# Table of density of states near the Fermi level, volume per atom and density for crystals that contain zirconium

We look at 9 crystals that contain zirconium in this table. The density of states near the Fermi level, volume per atom and density were calculated with AM05, using SIESTA. Unlike the other columns, the mean atomic mass depends only on the formula.

| crystal | structure | DOS within 0.2 eV of the Fermi level (states/eV per atom) | volume per atom (Å³) | mean atomic mass (u) | density (g/cm³) |
|---|---|---|---|---|---|
| Zr2Ti3N5 | R-3m | 0.386 | 10.3 | 40 | 6.356 |
| Zr2CN | C2/m | 0.255 | 12.3 | 52 | 7.034 |
| ZrCo2 | cubic Laves | 1.241 | 13.1 | 70 | 8.806 |
| ZrVSi2 | Pmn2_1 | 0.658 | 15.0 | 50 | 5.478 |
| Zr3NiSi4 | Pm | 0.521 | 16.1 | 56 | 5.728 |
| ZrCu | P4/nmm | 0.577 | 16.7 | 77 | 7.676 |
| ZrCu | Cmcm | 0.913 | 16.8 | 77 | 7.631 |
| ZrAlAg | Imma | 1.192 | 17.9 | 75 | 6.996 |
| Zr2InCuAu | Cmmm | 0.663 | 18.8 | 112 | 9.836 |

In most cases a higher mean atomic mass goes with a larger volume per atom. ZrCu (P4/nmm) and ZrAlAg break the pattern. ZrCu (P4/nmm) has the higher mean atomic mass, at 77 u against 75 u. Its volume per atom, 16.7 Å³, is smaller than the 17.9 Å³ of ZrAlAg. Among the crystals that contain copper, 3 in all, the mean volume per atom is 17.4 Å³. Among the others it is 14.1 Å³. Zr2InCuAu has the largest volume per atom in the table, at 18.8 Å³. Zr2Ti3N5 has the smallest volume per atom, at 10.3 Å³.